Computed shear modulus, formation energy and elastic constant C11 of selected crystals that contain vanadium

For 11 crystals that contain vanadium, the shear modulus, formation energy and elastic constant C11 were calculated in the unnamed code with PBEsol. The results are tabulated here.

```json
[
  {"crystal": "VWN", "structure": "R3m", "shear modulus (GPa)": 100, "formation energy (eV/atom)": -0.594, "C11 (GPa)": 459.34},
  {"crystal": "ThV2H2", "structure": "P6/mmm", "shear modulus (GPa)": 34, "formation energy (eV/atom)": -0.020, "C11 (GPa)": 165.51},
  {"crystal": "VTl2CS", "structure": "P-6m2", "shear modulus (GPa)": 25, "formation energy (eV/atom)": 0.291, "C11 (GPa)": 125.43},
  {"crystal": "V7Ni", "structure": "I4/mmm", "shear modulus (GPa)": 68, "formation energy (eV/atom)": -0.070, "C11 (GPa)": 293.09},
  {"crystal": "Ta2VCN2", "structure": "P3m1", "shear modulus (GPa)": 216, "formation energy (eV/atom)": -0.954, "C11 (GPa)": 604.06},
  {"crystal": "TiVCN", "structure": "P4mm", "shear modulus (GPa)": 203, "formation energy (eV/atom)": -1.138, "C11 (GPa)": 559.95},
  {"crystal": "Nb2VCN2", "structure": "P-6m2", "shear modulus (GPa)": 195, "formation energy (eV/atom)": -0.918, "C11 (GPa)": 554.17},
  {"crystal": "TaVN2", "structure": "P-6", "shear modulus (GPa)": 181, "formation energy (eV/atom)": -1.264, "C11 (GPa)": 536.64},
  {"crystal": "HfNbVN3", "structure": "I4mm", "shear modulus (GPa)": 110, "formation energy (eV/atom)": -1.374, "C11 (GPa)": 527.79},
  {"crystal": "VRuGe", "structure": "P-6m2", "shear modulus (GPa)": 70, "formation energy (eV/atom)": -0.267, "C11 (GPa)": 392.51},
  {"crystal": "Ta2VN3", "structure": "P-6m2", "shear modulus (GPa)": 254, "formation energy (eV/atom)": -1.296, "C11 (GPa)": 655.93}
]
```

Where the shear modulus is higher, the formation energy is usually lower. Compare Ta2VCN2 and HfNbVN3: shear modulus 216 GPa against 110 GPa, formation energy -0.954 eV/atom against -1.374 eV/atom. Despite the higher shear modulus, Ta2VCN2 has the higher formation energy.